The table below lists the Fermi velocity and density of states near the Fermi level of 15 crystals with the Heusler structure, calculated with PBE+SOC in Elk. The crystal structures used in these calculations had previously been relaxed with PBE.

```json
[
  {"crystal": "LiGa2Ir", "mean Fermi velocity (×10⁵ m/s)": 7.240, "DOS within 0.2 eV of the Fermi level (states/eV per atom)": 0.4},
  {"crystal": "ZrCu2Au", "mean Fermi velocity (×10⁵ m/s)": 4.306, "DOS within 0.2 eV of the Fermi level (states/eV per atom)": 0.6},
  {"crystal": "Li2MgHg", "mean Fermi velocity (×10⁵ m/s)": 9.538, "DOS within 0.2 eV of the Fermi level (states/eV per atom)": 0.3},
  {"crystal": "LiAl2Ir", "mean Fermi velocity (×10⁵ m/s)": 7.259, "DOS within 0.2 eV of the Fermi level (states/eV per atom)": 0.4},
  {"crystal": "Li2MgIn", "mean Fermi velocity (×10⁵ m/s)": 9.772, "DOS within 0.2 eV of the Fermi level (states/eV per atom)": 0.3},
  {"crystal": "LiTaRu2", "mean Fermi velocity (×10⁵ m/s)": 3.803, "DOS within 0.2 eV of the Fermi level (states/eV per atom)": 0.9},
  {"crystal": "Li2MgSn", "mean Fermi velocity (×10⁵ m/s)": 7.733, "DOS within 0.2 eV of the Fermi level (states/eV per atom)": 0.2},
  {"crystal": "ZrCu2Hg", "mean Fermi velocity (×10⁵ m/s)": 5.317, "DOS within 0.2 eV of the Fermi level (states/eV per atom)": 0.4},
  {"crystal": "ZrCdCu2", "mean Fermi velocity (×10⁵ m/s)": 5.331, "DOS within 0.2 eV of the Fermi level (states/eV per atom)": 0.4},
  {"crystal": "Li2MgPb", "mean Fermi velocity (×10⁵ m/s)": 8.006, "DOS within 0.2 eV of the Fermi level (states/eV per atom)": 0.3},
  {"crystal": "LiCrRu2", "mean Fermi velocity (×10⁵ m/s)": 3.370, "DOS within 0.2 eV of the Fermi level (states/eV per atom)": 0.8},
  {"crystal": "ZrCu2Ag", "mean Fermi velocity (×10⁵ m/s)": 3.967, "DOS within 0.2 eV of the Fermi level (states/eV per atom)": 0.8},
  {"crystal": "ZrAlCu2", "mean Fermi velocity (×10⁵ m/s)": 7.008, "DOS within 0.2 eV of the Fermi level (states/eV per atom)": 0.3},
  {"crystal": "LiZn2Ir", "mean Fermi velocity (×10⁵ m/s)": 7.750, "DOS within 0.2 eV of the Fermi level (states/eV per atom)": 0.3},
  {"crystal": "Li2MgCd", "mean Fermi velocity (×10⁵ m/s)": 9.683, "DOS within 0.2 eV of the Fermi level (states/eV per atom)": 0.4}
]
```

Of all entries, Li2MgIn shows the highest Fermi velocity and LiCrRu2 the lowest, with values of 9.772 ×10⁵ m/s and 3.370 ×10⁵ m/s. In general, a higher density of states near the Fermi level goes with a lower Fermi velocity, although the trend is not strict.

Li2MgCd and ZrAlCu2 run against this tendency. Li2MgCd has the higher density of states near the Fermi level of the two (0.4 states/eV per atom and 0.3 states/eV per atom), while its Fermi velocity is higher (9.683 ×10⁵ m/s and 7.008 ×10⁵ m/s). The 5 crystals that contain magnesium have a mean Fermi velocity of 8.946 ×10⁵ m/s, while the others average 5.535 ×10⁵ m/s.